For 10 crystals of two elements, mean nearest-neighbour distance, formation energy and Debye temperature were calculated with LDA in SIESTA and are tabulated below.

```
crystal    structure  mean nearest-neighbour distance (Å)  formation energy (eV/atom)  elastic Debye temperature (K)
ZrO2          P2_1/c                               2.0746                     -3.9497                            581
MgO        rock salt                               2.0934                     -3.1459                            959
SiGe            Pmma                               2.3786                      0.0106                            449
CoGe2       fluorite                               2.4055                     -0.1697                            320
YN         rock salt                               2.4143                     -2.3358                            643
RhW           P4/mmm                               2.7127                     -0.1986                            448
TaW        CsCl type                               2.7599                     -0.1163                            292
NaAg2    cubic Laves                               2.8974                     -0.0561                            268
GeTe       rock salt                               2.9613                     -0.0883                            301
AuSn       CsCl type                               2.9916                     -0.0359                            123
```

The formation energy ranges from -3.9497 eV/atom for ZrO2 to 0.0106 eV/atom for SiGe. Crystals with a higher formation energy mostly have a lower Debye temperature. Counter to this, the Debye temperature of SiGe (449 K) is higher than that of TaW (292 K), although SiGe has the higher formation energy (0.0106 eV/atom against -0.1163 eV/atom). Averaged over the 3 crystals that contain germanium, the formation energy is -0.0825 eV/atom. The remaining crystals average -1.4055 eV/atom.